**Results for crystals of space group R3m: band gaps**

The table below lists the band gaps I have calculated so far for 9 crystals of space group R3m, using LDA in CP2K 2026.2. Before these calculations, the structures had been relaxed with r2SCAN. I list the mean atomic mass for reference. It comes from the chemical formula, not from the calculations.

```
crystal      band gap (eV)  mean atomic mass (u)
Sc2Al3In2N7          0.798                    36
Si6SnC7              0.708                    27
Al2B3As5             0.417                    46
Al5Sb3P2             0.251                    56
Ga3In2N5             0.214                    51
AlBSbN               0.000                    43
Ga7Sb3As4            0.000                    82
Ga5Sb3P2             0.000                    78
In5Sb3P2             0.000                   100
```

The mean band gap differs between the two groups, at 0.050 eV for the 5 crystals that contain antimony and 0.534 eV for all others. As far as I can see, the mean atomic mass tends to run against the band gap: where the band gap is larger, the mean atomic mass is usually lower. The trend does not hold for Al5Sb3P2 and AlBSbN. Although the band gap of Al5Sb3P2 is larger (0.251 eV compared with 0.000 eV), its mean atomic mass of 56 u is higher than the 43 u of AlBSbN.